The table lists surface energy and mean nearest-neighbour distance for 12 films with (110) faces. We compute all values with MEAM in LAMMPS 22 Jul 2025.

```
crystal,crystal structure,film,surface energy (J/m²),mean nearest-neighbour distance (Å)
Ca(110),fcc,9.8 Å,0.47,3.827
Ir(110),fcc,5.5 Å,3.06,2.714
Pd(110),fcc,5.6 Å,1.73,2.666
CoPt(110),P4/mmm,9.4 Å,2.38,2.608
Cu3Pt(110),Pmmm,4.3 Å,1.41,2.508
NiCu3(110),Pmmm,8.3 Å,1.24,2.488
MnNi(110),P4/mmm,8.3 Å,0.95,2.482
MnFeNi2(110),P4mm,5.2 Å,1.95,2.476
Ni(110),fcc,14.7 Å,2.03,2.462
Fe(110),bcc,4.0 Å,2.34,2.431
AlCo(110),CsCl type,10.1 Å,1.77,2.422
CoNi(110),P4/mmm,3.5 Å,1.92,2.379
```

Among these crystals, Ir(110) shows the highest surface energy (3.06 J/m²), while Ca(110) shows the lowest (0.47 J/m²). Comparing the surface energy with the mean nearest-neighbour distance across the table reveals no clear pattern.